## Crystals that contain oxygen: volume per atom, band gap and density

Listed below are 10 crystals that contain oxygen together with their volume per atom, band gap and density. The values come from PBE+U calculations performed in Quantum ESPRESSO 7.5. Of the quantities listed, the mean atomic mass is the one determined by the formula and not by the calculations.

| crystal | structure | mean atomic mass (u) | volume per atom (Å³) | band gap (eV) | density (g/cm³) |
|---|---|---|---|---|---|
| Mg3ZnO4 | Pm-3m | 25 | 9.771 | 2.5 | 4.297 |
| ZnO | rock salt | 41 | 10.190 | 1.1 | 6.631 |
| MgRh2O4 | spinel | 42 | 11.493 | 1.1 | 6.070 |
| TiC2O6 | C222 | 19 | 11.670 | 2.8 | 2.654 |
| SrTi2PbO6 | P4mm | 49 | 12.498 | 2.2 | 6.465 |
| BaSrTi2O6 | P4mm | 42 | 12.757 | 2.2 | 5.424 |
| NaTi2BiO6 | P4mm | 42 | 13.513 | 2.9 | 5.207 |
| BaTi2PbO6 | I4mm | 54 | 13.941 | 2.5 | 6.387 |
| Ti2GePbO6 | I4mm | 47 | 14.002 | 2.1 | 5.592 |
| ZrTiPb2O6 | Pmm2 | 65 | 14.373 | 2.5 | 7.504 |

The volume per atom is largest for ZrTiPb2O6 and smallest for Mg3ZnO4, with values of 14.373 Å³ and 9.771 Å³ respectively. Crystals with a larger volume per atom tend to have a higher mean atomic mass as well, although the trend is not without exceptions. One departure concerns TiC2O6 and ZnO. The volume per atom is 11.670 Å³ for TiC2O6 and 10.190 Å³ for ZnO, while the mean atomic mass is 19 u and 41 u respectively, so the mean atomic mass of TiC2O6 is lower despite the larger volume per atom.